**Crystals that contain hafnium: density and mean nearest-neighbour distance**

The density and mean nearest-neighbour distance given here for 8 crystals that contain hafnium are computed values. They come from PET-MAD-S 1.6 calculations carried out with UPET. Unlike the other columns, the mean atomic mass is not computed. It is fixed by the composition.

<table>
<tr><th>crystal</th><th>structure</th><th>density (g/cm³)</th><th>mean nearest-neighbour distance (Å)</th><th>mean atomic mass (u)</th></tr>
<tr><td>HfWO4</td><td>Pmn2_1</td><td>9.9</td><td>2.0046</td><td>71.1</td></tr>
<tr><td>HfWO4</td><td>Cmmm</td><td>9.9</td><td>2.0178</td><td>71.1</td></tr>
<tr><td>ZrHfO4</td><td>I4_1/a</td><td>8.2</td><td>2.0628</td><td>55.6</td></tr>
<tr><td>ZrHf3O8</td><td>P1</td><td>9.0</td><td>2.0765</td><td>62.9</td></tr>
<tr><td>Hf2Te2HF3</td><td>Fmmm</td><td>5.9</td><td>2.2202</td><td>83.8</td></tr>
<tr><td>HfTiTaVSi8</td><td>Cm</td><td>6.6</td><td>2.4786</td><td>56.9</td></tr>
<tr><td>HfGeTe4</td><td>Cmc2_1</td><td>6.8</td><td>2.7354</td><td>126.9</td></tr>
<tr><td>HfAl2</td><td>P6_3/mmc</td><td>7.6</td><td>2.7370</td><td>77.5</td></tr>
</table>

The mean nearest-neighbour distance generally decreases with increasing density. This holds for most, though not necessarily all, of the crystals. HfAl2 and Hf2Te2HF3 run against this trend. HfAl2 has the higher density (7.6 g/cm³ against 5.9 g/cm³). Yet its mean nearest-neighbour distance is larger, at 2.7370 Å against 2.2202 Å. Of all crystals listed, HfAl2 has the largest mean nearest-neighbour distance (2.7370 Å). HfWO4 (Pmn2_1) has the smallest mean nearest-neighbour distance (2.0046 Å).